The following values of work function and density of states near the Fermi level were computed for 12 films that contain indium. All calculations were performed with PBEsol in Quantum ESPRESSO.

```
crystal	crystal structure	film	work function (eV)	DOS within 0.2 eV of the Fermi level (states/eV per atom)
Ga2In3N5(110)	–	8 Å, Ga at the surface	5.3	0.27
In4Au(100)	C2/m	9.1 Å	4.1	0.32
InCu6Sn(001)	–	10 Å, In at the surface	4.4	0.34
InCu2Ag(001)	–	9 Å, In at the surface	4.3	0.34
Li2InPd(110)	F-43m	4.5 Å	3.7	0.36
In2Au(110)	–	9 Å, Au at the surface	4.3	0.39
LiIn4Au(110)	–	9 Å, Li at the surface	3.7	0.50
In3Ni2(10-10)	P-3m1	11.3 Å	4.5	0.50
In2AsP(11-20)	–	10 Å, In at the surface	4.6	0.55
ScIn3(111)	–	13 Å, In at the surface	4.1	0.55
In2Pt(110)	antifluorite	6.8 Å	4.5	0.65
Y2In(11-20)	P6_3/mmc	10.6 Å	3.5	1.16
```

When the work function is compared with the density of states near the Fermi level, no consistent pattern is found for these crystals. Of the crystals listed, Ga2In3N5(110) has the largest work function (5.3 eV), while Y2In(11-20) has the smallest work function (3.5 eV).